## Calculated net spin moment per atom and surface energy for films with (100) faces that contain arsenic

The table below lists the net spin moment per atom and surface energy of 6 films with (100) faces that contain arsenic, all calculated with PBEsol in VASP.

```json
[
  {"crystal": "RbZrFeAs2(100)", "crystal structure": "I-4m2", "film": "8.4 Å", "net moment per atom (μB)": 0.5, "surface energy (J/m²)": 0.9},
  {"crystal": "CaFe2As2(100)", "crystal structure": "I4/mmm", "film": "7.9 Å", "net moment per atom (μB)": 0.4, "surface energy (J/m²)": 1.6},
  {"crystal": "VMnAs(100)", "crystal structure": "P4/nmm", "film": "8.9 Å", "net moment per atom (μB)": 0.8, "surface energy (J/m²)": 1.7},
  {"crystal": "Fe2As(100)", "crystal structure": "P4/nmm", "film": "8.9 Å", "net moment per atom (μB)": 1.3, "surface energy (J/m²)": 1.7},
  {"crystal": "CrFeAs(100)", "crystal structure": "P4/nmm", "film": "3.6 Å", "net moment per atom (μB)": 1.0, "surface energy (J/m²)": 1.8},
  {"crystal": "MnAs(100)", "crystal structure": "Pnma", "film": "10.8 Å", "net moment per atom (μB)": 1.2, "surface energy (J/m²)": 2.1}
]
```

The surface energy tends to follow the net spin moment per atom, being higher for most crystals whose net spin moment per atom is larger. Fe2As(100) and CrFeAs(100) run against this tendency. Although the net spin moment per atom of Fe2As(100) is larger, 1.3 μB as against 1.0 μB, its surface energy (1.7 J/m²) is lower than that of CrFeAs(100) (1.8 J/m²). The highest surface energy in the table belongs to MnAs(100), at 2.1 J/m², while RbZrFeAs2(100) has the lowest, at 0.9 J/m².